# Calculated formation energy and maximum atomic spin moment for crystals of four elements

The table below lists the formation energy and maximum atomic spin moment of 10 crystals of four elements, all calculated with PBE+U in VASP 6.6.1. These results do not indicate whether every crystal listed can be made. Some of them exist only on paper.

```
crystal      structure  formation energy (eV/atom)  max. spin moment of an atom (μB)
KNb2VO8           Pmmn                      -2.769                               0.0
Na4Ti3V2O12        P-3                      -2.810                               1.1
Zn3CdNi8O16      P-4m2                      -1.201                               1.5
YV3B4O12           R32                      -2.910                               1.9
RbCoP3O9         P-6c2                      -2.513                               2.8
NaLiFeF4          Imma                      -2.862                               3.8
Ba4NbMnO8         Cmmm                      -3.015                               3.9
La3Fe5GeO14         P3                      -2.502                               4.2
KMnCu2F7          C2/m                      -2.367                               4.4
K2V2MnO7       P-42_1m                      -2.397                               4.5
```

Comparing the maximum atomic spin moment with the formation energy across the table reveals no consistent pattern.